How crystals with the rock-salt structure compare in lattice parameter a, density, maximum zone-centre phonon frequency without LO shift and Young's modulus

For 12 crystals with the rock-salt structure, we calculated the lattice parameter a, density, maximum zone-centre phonon frequency without LO shift and Young's modulus with PET-MAD-S 1.6, using UPET 0.3.1, and gathered the results in the table.

| crystal | a (Å) | density (g/cm³) | max. phonon at Γ, no LO shift (cm⁻¹) | Young's modulus (GPa) |
|---|---|---|---|---|
| YTe | 6.15 | 6.171 | 169.0 | 46 |
| LaBi | 6.66 | 7.839 | 91.3 | 58 |
| PbS | 5.98 | 7.420 | 72.0 | 71 |
| LaSb | 6.55 | 6.167 | 112.4 | 74 |
| GaAs | 5.32 | 6.366 | 114.5 | 93 |
| TiGe | 5.15 | 5.847 | 303.4 | 115 |
| InP | 5.49 | 5.847 | 159.5 | 123 |
| AlAs | 5.27 | 4.619 | 192.2 | 127 |
| CaO | 4.80 | 3.371 | 279.6 | 189 |
| LaN | 5.23 | 7.084 | 150.8 | 193 |
| ZnO | 4.26 | 6.976 | 256.1 | 199 |
| VC | 4.14 | 5.874 | 509.1 | 422 |

Of all the crystals here, VC has the highest maximum zone-centre phonon frequency without LO shift (509.1 cm⁻¹) and PbS the lowest (72.0 cm⁻¹). A larger lattice parameter a mostly comes with a lower maximum zone-centre phonon frequency without LO shift. YTe and GaAs go against this trend. YTe has the larger lattice parameter a (6.15 Å against 5.32 Å), yet its maximum zone-centre phonon frequency without LO shift is higher, at 169.0 cm⁻¹ against 114.5 cm⁻¹. The 3 crystals that contain lanthanum have a mean maximum zone-centre phonon frequency without LO shift of 118.2 cm⁻¹, compared with 228.4 cm⁻¹ for the rest.